## Films that contain germanium: work function and density of states near the Fermi level

The following table gives the work function and density of states near the Fermi level of 7 films that contain germanium, as calculated with PW91 in PySCF. Before these calculations, the structures were relaxed with PBEsol.

```
crystal           crystal structure                    film  work function (eV)  DOS within 0.2 eV of the Fermi level (states/eV per atom)
AuRuGe2(100)                 Pmn2_1                   5.5 Å                4.52                                                      0.551
WMoSi2Ge2(100)                    –  8 Å, Ge at the surface                4.29                                                      0.570
CuIrGe2(010)                   Pnnm                   6.6 Å                4.34                                                      0.582
Ta2Pt6Si3Ge(100)                  –  7 Å, Ta at the surface                4.80                                                      0.427
Mo2Si3Ge(010)                  Amm2                   4.6 Å                4.47                                                      0.644
WGe2(001)                    I4/mmm                   4.1 Å                4.42                                                      1.203
Pt2SiGe(100)                      –  7 Å, Ge at the surface                4.93                                                      0.261
```

On the whole, the density of states near the Fermi level decreased as the work function increased, so that crystals with a larger work function mostly had a lower density of states near the Fermi level. A comparison of Mo2Si3Ge(010) and WMoSi2Ge2(100) gave a contrary result: Mo2Si3Ge(010) had a larger work function (4.47 eV, against 4.29 eV for WMoSi2Ge2(100)), but its density of states near the Fermi level was higher (0.644 states/eV per atom, against 0.570 states/eV per atom). Of the crystals in the table, WGe2(001) had the highest density of states near the Fermi level, at 1.203 states/eV per atom, and Pt2SiGe(100) the lowest, at 0.261 states/eV per atom.